Computed band gap, density and mean nearest-neighbour distance for a set of crystals of space group I-4m2 that contain arsenic

Calculations with LAK in VASP gave the band gap, density and mean nearest-neighbour distance of 19 crystals of space group I-4m2 that contain arsenic, which the table reports. The mean atomic mass requires no calculation. It is fixed by the formula.

```
crystal     band gap (eV)  density (g/cm³)  mean atomic mass (u)  mean nearest-neighbour distance (Å)
Y2AsPO8              5.21            4.463                 34.31                                 1.74
Al5AsP4              2.27            2.603                 33.37                                 2.39
Al3As2P              2.20            3.210                 43.63                                 2.44
Al5As2P3             2.20            2.874                 37.77                                 2.41
Ga5AsP4              2.11            4.214                 54.74                                 2.40
Al2GaAs3             1.98            4.073                 58.08                                 2.48
Ga5As2P3             1.86            4.440                 59.14                                 2.42
Al3SbAs2             1.78            3.780                 58.76                                 2.54
Al2InAs3             1.76            4.273                 65.59                                 2.52
Ga3As2P              1.47            4.713                 65.00                                 2.45
Al2BAs3              1.41            3.952                 48.26                                 2.33
Al5Sb3As2            1.37            3.890                 65.00                                 2.60
Y2AsPS8              1.04            3.017                 45.02                                 2.22
AlIn2As3             0.92            4.815                 80.23                                 2.59
In5As2P3             0.85            4.847                 81.69                                 2.62
Ga2InB2As5           0.64            5.213                 65.05                                 2.33
Ga2In3As5            0.38            5.181                 85.85                                 2.60
AlSb2As3             0.00            4.548                 82.54                                 2.66
In5Sb3As2            0.00            5.252                108.92                                 2.79
```

The mean nearest-neighbour distance is largest for In5Sb3As2, at 2.79 Å, and smallest for Y2AsPO8, at 1.74 Å. The mean nearest-neighbour distance and the mean atomic mass tend to rise together: where the mean nearest-neighbour distance is larger, the mean atomic mass is mostly higher as well. The tendency does not hold for Al3As2P compared with Ga2InB2As5. Although the mean nearest-neighbour distance of Al3As2P is larger, at 2.44 Å against 2.33 Å, its mean atomic mass of 43.63 u is lower than the 65.05 u of Ga2InB2As5. The series Al5As2P3 2.41 Å, Ga5As2P3 2.42 Å, In5As2P3 2.62 Å varies a single element down its group. Each step raises the mean nearest-neighbour distance.